## Films that contain zinc: mean nearest-neighbour distance and work function

For 11 films that contain zinc, the mean nearest-neighbour distance and work function were calculated with LDA using CP2K 2026.2, and the results are given below.

| crystal | crystal structure | film | mean nearest-neighbour distance (Å) | work function (eV) |
|---|---|---|---|---|
| Ca2ZnN2(100) | I4/mmm | 7.1 Å | 1.9689 | 2.578 |
| Mg2ZnHgO4(110) | – | 8 Å, Hg at the surface | 2.0827 | 3.598 |
| Zn3Ga2(10-10) | – | 12 Å, Ga at the surface | 2.5967 | 4.149 |
| ZnNiAs2Te2(100) | Pmn2_1 | 8.7 Å | 2.4181 | 4.601 |
| MgZnAg6(100) | – | 8 Å, Zn at the surface | 2.7459 | 4.668 |
| ZnCoAsBr(11-20) | R3m | 7.0 Å | 2.3316 | 4.707 |
| ZnCo2Ge(110) | Heusler | 8.0 Å | 2.3823 | 5.053 |
| ZnNi2Cu(110) | Heusler | 8.0 Å | 2.3933 | 5.104 |
| Zn3Ag2(10-10) | – | 12 Å, Ag at the surface | 2.6073 | 5.162 |
| MgZn2CdO4(010) | Amm2 | 3.9 Å | 1.9334 | 5.849 |
| MgZnCuO3(001) | – | 9 Å, Cu at the surface | 2.0140 | 6.034 |

Within this table, the work function does not follow the mean nearest-neighbour distance in any clear way. The largest work function in the table belongs to MgZnCuO3(001), at 6.034 eV, and the smallest to Ca2ZnN2(100), at 2.578 eV.